This log entry collects the maximum zone-centre phonon frequency without LO shift, minimum optical phonon frequency and minimum direct gap of 6 crystals that contain oxygen, calculated at the PBE+U level in SIESTA 5.4.2. The mean atomic mass is not a calculated result but follows directly from the formula.

| crystal | max. phonon at Γ, no LO shift (cm⁻¹) | mean atomic mass (u) | min. optical phonon at Γ (cm⁻¹) | minimum direct gap (eV) |
|---|---|---|---|---|
| K2TaVO6 (Fm-3m) | 840.21 | 41 | −282.04 | 0.760 |
| CoAgO2 (R-3m) | 575.46 | 50 | −53.05 | 1.377 |
| SrCaSn2O6 (Imm2) | 672.91 | 46 | −80.48 | 1.647 |
| K2TaSbO6 (Fm-3m) | 831.12 | 48 | 120.91 | 1.752 |
| CuPb2BrO2 (R-3m) | 589.55 | 98 | 28.94 | 2.063 |
| TiO2 (P3_221) | 939.28 | 27 | −26.91 | 3.606 |

At the top of the range sits TiO2, with a minimum direct gap of 3.606 eV. K2TaVO6 is at the bottom with 0.760 eV. As a rule, though with exceptions, the minimum optical phonon frequency is higher in crystals whose minimum direct gap is larger. Not every pair follows the tendency. The minimum direct gap of TiO2 is larger than that of K2TaSbO6 (3.606 eV versus 1.752 eV), while its minimum optical phonon frequency of −26.91 cm⁻¹ is lower than the 120.91 cm⁻¹ of K2TaSbO6. Negative entries in the phonon table stand for imaginary frequencies, so the structure is not stable in this form.